This table brings together 9 crystals that contain selenium and reports their mean nearest-neighbour distance, formation energy and density, which we compute with rev-vdW-DF2 in VASP 6.6.1. We derive the mean atomic mass from the formula rather than from the calculations.

```
crystal,mean atomic mass (u),mean nearest-neighbour distance (Å),formation energy (eV/atom),density (g/cm³)
CuGeSeS (Pm),61.80,2.392,-0.1963,5.3
Co2AsPSe6 (Cm),69.76,2.332,-0.2112,5.5
CoBi2Se4 (R-3m),113.25,2.706,-0.2158,7.8
GeSnSb8Se14 (P2/m),94.63,2.843,-0.2924,5.9
ReMo3Te4Se4 (Pm),108.36,2.602,-0.3224,7.9
PbBiSbSe4 (R3m),121.97,2.889,-0.3605,7.1
Zn2SeS (Amm2),60.45,2.483,-0.4414,5.0
ZrMoTe2SeS (P3m1),92.23,2.653,-0.7188,6.4
Ti4Te6SeS (Pm),89.01,2.680,-0.7465,5.8
```

At the top of the range in mean nearest-neighbour distance stands PbBiSbSe4 with 2.889 Å. At the bottom stands Co2AsPSe6 with 2.332 Å. As a rule, the crystals with the higher mean atomic mass also show the larger mean nearest-neighbour distance.

One exception involves Co2AsPSe6 and Zn2SeS. Although Co2AsPSe6 has the higher mean atomic mass, with 69.76 u against 60.45 u, its mean nearest-neighbour distance of 2.332 Å is smaller than that of Zn2SeS, 2.483 Å. We also find the reverse behaviour for ReMo3Te4Se4 and Ti4Te6SeS: the mean atomic mass of ReMo3Te4Se4 (108.36 u) is higher than that of Ti4Te6SeS (89.01 u), but the mean nearest-neighbour distance of ReMo3Te4Se4 (2.602 Å) is smaller than that of Ti4Te6SeS (2.680 Å).